For 10 crystals of space group C2 that contain phosphorus I calculated the minimum direct gaps with PBE, using Quantum ESPRESSO 7.5. The results are in the table. The mean atomic mass needs no calculation beyond the formula itself.

| crystal | minimum direct gap (eV) | mean atomic mass (u) |
|---|---|---|
| AlGa2P3O12 | 4.768 | 25.1 |
| Sb2AsPO10 | 2.189 | 36.4 |
| Al6Sb2AsP3 | 0.872 | 47.8 |
| Ga4P3F3 | 0.742 | 42.9 |
| Cs2BiPO4 | 1.911 | 71.2 |
| Al2B3P5 | 1.668 | 24.1 |
| Bi2AsPO8 | 3.564 | 54.3 |
| Ga6AsP5 | 1.316 | 54.0 |
| Au2AsPO8 | 1.729 | 52.3 |
| Zn2Ge2AsP3 | 0.868 | 55.5 |

There is no clear tendency linking mean atomic mass and minimum direct gap among these entries.